The table below lists the mean nearest-neighbour distance and band gap of 9 crystals that contain sulfur, as calculated with PBEsol in GPAW 26.7.0.

| crystal | mean nearest-neighbour distance (Å) | band gap (eV) |
|---|---|---|
| Nb2CS (P6_3/mmc) | 2.29 | 0.0 |
| Cr2S3 (R-3) | 2.34 | 0.2 |
| Zn5TeSeS3 (Imm2) | 2.38 | 1.1 |
| GaInAu2S4 (I-42m) | 2.39 | 0.0 |
| ZnHgS2 (P-4m2) | 2.39 | 0.5 |
| MgHgS2 (P6_3mc) | 2.48 | 0.8 |
| ScZr3S4 (Pm-3m) | 2.58 | 0.0 |
| HfS2 (fluorite) | 2.67 | 0.0 |
| Ca3SiS (P3m1) | 2.87 | 0.7 |

The mean nearest-neighbour distance and the band gap do not appear to be related in any clear way here.